Point defects in crystals that contain manganese: maximum atomic spin moment and density of states near the Fermi level

We calculate the maximum atomic spin moment and density of states near the Fermi level of 16 point defects in crystals that contain manganese with PBE, using VASP, and collect the values in the table below.

| crystal | crystal structure | defect | max. spin moment of an atom (μB) | DOS within 0.4 eV of the Fermi level (states/eV per atom) |
|---|---|---|---|---|
| MnPtSb | half-Heusler | Ge-doped, cell of 24 atoms | 3.90 | 0.3 |
| MnBe4Ru | P6_3mc | Be-on-Ru antisite, cell of 36 atoms | 2.72 | 0.4 |
| Mn2Al2GaGe | P4mm | Ga vacancy, cell of 23 atoms | 2.23 | 0.5 |
| Mn2AlB2 | Cmmm | Ni-doped, cell of 25 atoms | 0.49 | 0.6 |
| Mg2Mn2N | Cmmm | Cu-doped, cell of 30 atoms | 3.74 | 0.6 |
| Mn3NiTe4 | P2/m | 6.25% Sb | 3.77 | 0.7 |
| MnInNi2 | Heusler | Ni-on-Mn antisite, cell of 32 atoms | 3.61 | 0.7 |
| MnNi | CsCl type | Ni-on-Mn antisite, cell of 32 atoms | 3.54 | 0.7 |
| LuMnCoSi2 | I-4m2 | Y-doped, cell of 25 atoms | 1.88 | 0.8 |
| MnPt3 | Cu3Au type | In-doped, cell of 32 atoms | 3.81 | 0.8 |
| Mn5Si3 | P6_3/mcm | 10% Co | 2.69 | 0.9 |
| MnFe2Pt | Pmm2 | 12.5% Pb | 3.31 | 1.0 |
| Mn2FeCo3Ni6 | Pmm2 | 8.33% Li | 3.15 | 1.1 |
| Mn2FeCo | P4mm | 25% Ni | 2.65 | 1.1 |
| Mn3Co3Ge2 | Amm2 | 25% Zn | 2.07 | 1.2 |
| MnCoNi6 | P4/mmm | Co vacancy, cell of 31 atoms | 3.36 | 1.2 |

Ge-doped MnPtSb has the largest maximum atomic spin moment in the table, 3.90 μB, and Ni-doped Mn2AlB2 has the smallest, 0.49 μB. The table shows no clear relation between the density of states near the Fermi level and the maximum atomic spin moment. The mean maximum atomic spin moment is 3.67 μB among the 3 crystals that contain platinum and 2.76 μB among the others.